**Crystals of three elements: calculated minimum direct gap, minimum optical phonon frequency and maximum zone-centre phonon frequency without LO shift**

The table below lists the minimum direct gap, minimum optical phonon frequency and maximum zone-centre phonon frequency without LO shift of 8 crystals of three elements, all of which were calculated with PBEsol in the unnamed code.

```
crystal   structure  minimum direct gap (eV)  min. optical phonon at Γ (cm⁻¹)  max. phonon at Γ, no LO shift (cm⁻¹)
Cd4HgSe5        I-4                    0.170                            34.37                                 189.7
LaSO           Cmce                    1.897                            59.46                                 501.8
AlIn3N4          Cm                    0.372                            88.30                                 630.3
ScIn5N6        P31m                    0.679                            89.32                                 584.4
Ga6AsN5        P31m                    0.981                           110.50                                 641.3
YIn4N5         C2/m                    0.572                           111.21                                 559.8
MgPbO3          R3c                    1.041                           129.07                                 563.2
GaInN2        P-4m2                    0.292                           145.52                                 612.3
```

The values of minimum direct gap give no useful indication of the minimum optical phonon frequency within this set of crystals. At the upper end of the minimum direct gap values stands LaSO with 1.897 eV, and at the lower end stands Cd4HgSe5 with 0.170 eV.